Density of states near the Fermi level and work function of films with (11-20) faces from calculation

Listed below are 9 films with (11-20) faces, each with its density of states near the Fermi level and work function as calculated with r2SCAN in the unnamed code. The crystal structures had been relaxed with PBE before these calculations.

| crystal | crystal structure | film | DOS within 0.2 eV of the Fermi level (states/eV per atom) | work function (eV) |
|---|---|---|---|---|
| ZrHfNbN3(11-20) | P3m1 | 6.4 Å | 0.503 | 3.1 |
| Zr2SnC(11-20) | P6_3/mmc | 6.8 Å | 0.618 | 3.3 |
| FeCo(11-20) | R-3m | 8.9 Å | 0.900 | 4.1 |
| TaW2MoN4(11-20) | P3m1 | 5.8 Å | 0.503 | 4.1 |
| Al2Tl2CoAu(11-20) | R-3m | 6.3 Å | 0.655 | 4.2 |
| Zn2Cu5(11-20) | R-3m | 5.3 Å | 0.297 | 4.3 |
| HfWN2(11-20) | P-6m2 | 8.8 Å | 0.465 | 4.3 |
| Al4CuIr(11-20) | R-3m | 8.3 Å | 0.436 | 4.5 |
| Al2AsP(11-20) | R-3m | 12.7 Å | 0.279 | 4.8 |

A larger work function is, for the most part, accompanied by a lower density of states near the Fermi level. An exception appears with FeCo(11-20) and ZrHfNbN3(11-20). Although FeCo(11-20) has the larger work function (4.1 eV against 3.1 eV), its density of states near the Fermi level of 0.900 states/eV per atom is higher than the 0.503 states/eV per atom of ZrHfNbN3(11-20). The work function ranges from 3.1 eV for ZrHfNbN3(11-20) to 4.8 eV for Al2AsP(11-20).